# Minimum direct gaps in crystals of space group P3m1, calculated values

Calculated data: minimum direct gaps of 9 crystals of space group P3m1. Method: revPBE. Program: ABINIT. Before these calculations, all structures had been relaxed with PBE. The mean atomic mass is given for reference. It follows directly from the formula.

| crystal | minimum direct gap (eV) | mean atomic mass (u) |
|---|---|---|
| YAlN2 | 2.594 | 36.0 |
| InAlN2 | 0.709 | 42.5 |
| Al2GaAsP2 | 1.555 | 43.4 |
| AlGa5As5P | 0.564 | 65.1 |
| AlGa2P3 | 1.835 | 43.2 |
| AlGa2As3 | 0.595 | 65.2 |
| YScInN3 | 2.094 | 48.5 |
| AlGa2N3 | 2.155 | 34.7 |
| YAl2GaN4 | 2.447 | 33.6 |

- Minimum direct gap ranges from 0.564 eV for AlGa5As5P to 2.594 eV for YAlN2.
- There is a tendency here. Crystals with a larger minimum direct gap usually have a lower mean atomic mass.
- Compare YScInN3 with InAlN2. YScInN3 has the larger minimum direct gap (2.094 eV against 0.709 eV), but its mean atomic mass is higher (48.5 u against 42.5 u).
- Down one group: AlGa2N3 2.155 eV, AlGa2P3 1.835 eV, AlGa2As3 0.595 eV. The minimum direct gap falls at each step.
- Split the table by whether the crystals contain yttrium. The 3 that do have a mean minimum direct gap of 2.378 eV. The others average 1.236 eV.